The following table gives maximum atomic spin moment, defect formation energy and maximum gap near the Fermi level for 9 point defects in crystals that contain antimony. The values were obtained from PBE calculations performed with Quantum ESPRESSO.

| crystal | crystal structure | defect | max. spin moment of an atom (μB) | defect formation energy (eV) | max. gap near the Fermi level (eV) |
|---|---|---|---|---|---|
| Al4SbAs3 | P-43m | Sb vacancy, cell of 31 atoms | 0.06 | 3.444 | 0.80 |
| TaSbO5 | C2/m | Ta vacancy, cell of 27 atoms | 0.87 | 16.876 | 1.59 |
| Li3SbTe4 | P-43m | Li vacancy, cell of 31 atoms | 0.08 | 2.666 | 0.59 |
| BiSbTe2Se | – | Sb vacancy, sheet, cell of 34 atoms | 0.05 | 2.465 | 0.89 |
| Al2SbAs | Cm | Sb vacancy (site 1 of 2), cell of 31 atoms | 0.12 | 3.254 | 0.57 |
| NaSbO3 | Fd-3m | Na vacancy, cell of 39 atoms | 0.08 | 3.973 | 1.45 |
| Cs3Sb2Cl9 | P321 | Sb vacancy, cell of 27 atoms | 0.38 | 4.580 | 1.99 |
| Li2NbSbO6 | R3 | Nb vacancy, cell of 39 atoms | 0.59 | 16.891 | 1.91 |
| Li3Zn2SbO6 | C2/m | Li vacancy (site 1 of 2), cell of 35 atoms | 0.11 | 4.286 | 2.50 |

In terms of maximum atomic spin moment, the Ta vacancy in TaSbO5 (0.87 μB) and the Sb vacancy in BiSbTe2Se (0.05 μB) mark the two ends of the range. Crystals with a larger maximum atomic spin moment tend to have a higher defect formation energy as well. The tendency does not hold for the Sb vacancy in Al2SbAs compared with the Na vacancy in NaSbO3. Although the maximum atomic spin moment of the Sb vacancy in Al2SbAs is larger, 0.12 μB as opposed to 0.08 μB, its defect formation energy of 3.254 eV is lower than the 3.973 eV of the Na vacancy in NaSbO3. Separating the table into the 4 crystals that contain oxygen and the rest gives mean values of maximum atomic spin moment of 0.41 μB and 0.14 μB, respectively. All defects are neutral, and their energies refer to atoms exchanged with the pure elements.